# Point defects in crystals that contain lithium: maximum gap near the Fermi level and maximum atomic spin moment

This table gives calculated values of the maximum gap near the Fermi level and maximum atomic spin moment for 9 point defects in crystals that contain lithium, obtained with PBEsol in VASP 6.6.1.

| crystal | crystal structure | defect | max. gap near the Fermi level (eV) | max. spin moment of an atom (μB) |
|---|---|---|---|---|
| Li2SiO3 | Cmc2_1 | Al-doped, cell of 36 atoms | 5.010 | 0.23 |
| CaLi2GeSO3 | Cm | Sb-doped, cell of 32 atoms | 1.797 | 0.19 |
| LiGaSe2 | P-4m2 | Co-doped, cell of 32 atoms | 0.374 | 1.72 |
| Li2SnN2 | P-3m1 | N interstitial, cell of 31 atoms | 0.549 | 0.30 |
| Na2LiN3O6 | Imm2 | Na vacancy, cell of 23 atoms | 1.547 | 0.20 |
| NaLiY2O4 | P2_1 | Na-on-Y antisite (site 2 of 2), cell of 32 atoms | 4.282 | 0.17 |
| Li2MnO2 | P-3m1 | 16.7% N | 0.406 | 4.16 |
| Li3TaO4 | Pmn2_1 | Ta vacancy, cell of 31 atoms | 2.518 | 0.32 |
| Li2NbAgS4 | P-42m | 12.5% Br | 1.654 | 0.43 |

Sorted by maximum atomic spin moment, the crystals fall roughly into the reverse order by maximum gap near the Fermi level. A larger maximum atomic spin moment usually comes with a smaller maximum gap near the Fermi level. The Ta vacancy in Li3TaO4 and the Na vacancy in Na2LiN3O6 run against this tendency. Although the maximum atomic spin moment of the Ta vacancy in Li3TaO4 is larger, 0.32 μB as against 0.20 μB, its maximum gap near the Fermi level (2.518 eV) is larger than that of the Na vacancy in Na2LiN3O6 (1.547 eV). Of the crystals listed, Li2MnO2 with 16.7% N has the largest maximum atomic spin moment, 4.16 μB, and the Na-on-Y antisite in NaLiY2O4 has the smallest, 0.17 μB.